The table below lists the minimum direct gaps of 13 crystals of space group Ima2, calculated with PBEsol in GPAW. The formula alone determines the mean atomic mass, so that column is not a result of the calculations.

```
crystal	mean atomic mass (u)	minimum direct gap (eV)
InTlTeSe	131.44	0.27
PtSnSeS3	81.49	0.58
Sn2SeS3	68.76	0.71
ZrSnN2	59.49	1.41
CsHClF	47.09	5.17
RbHClF	35.23	5.07
Na3AlSiSe	33.83	0.92
ZrSiO4	30.55	4.52
SiGeO4	27.45	4.12
KHClF	23.64	5.18
TiSiO4	23.32	3.76
SiO2	20.03	5.98
CO2	14.67	7.16
```

The largest minimum direct gap in the table belongs to CO2 (7.16 eV), the smallest to InTlTeSe (0.27 eV). Compare the mean atomic mass and minimum direct gap columns: a higher mean atomic mass tends to go with a smaller minimum direct gap. An exception is CsHClF: its mean atomic mass is higher than that of TiSiO4 (47.09 u against 23.32 u), yet its minimum direct gap is larger (5.17 eV against 3.76 eV). Likewise, RbHClF has a higher mean atomic mass than SiGeO4 (35.23 u and 27.45 u), while its minimum direct gap is larger (5.07 eV and 4.12 eV).